**Band gaps of crystals of three elements**

This table gathers calculated band gaps for 12 crystals of three elements. The calculations were done in VASP with HSE06. The crystal structures had been relaxed with PBEsol before these calculations. The mean atomic mass in the table is not a result of the calculations. It follows directly from the formula.

| crystal | structure | mean atomic mass (u) | band gap (eV) |
|---|---|---|---|
| NaLi5P2 | P3m1 | 15.0 | 1.5 |
| CuReO4 | Fd-3m | 52.3 | 2.9 |
| In8AsN7 | Fmm2 | 68.2 | 0.0 |
| TiMoS3 | P2_1/m | 48.0 | 0.0 |
| MgTiO3 | P4mm | 24.0 | 4.6 |
| Mg2SeS | P4/mmm | 39.9 | 3.1 |
| LaOF | R-3m | 58.0 | 6.0 |
| CsSrBr3 | Cm | 92.0 | 5.5 |
| ZnCr2S4 | spinel | 42.5 | 1.5 |
| Ti3GeO8 | P312 | 28.7 | 5.1 |
| LuAl3N4 | P3m1 | 39.0 | 4.0 |
| MgCdTe2 | R3m | 98.0 | 2.2 |

Knowing the mean atomic mass of a crystal here tells us little about its band gap. If we split the table, the 4 crystals that contain oxygen come to a mean band gap of 4.6 eV, compared with 2.2 eV for the others.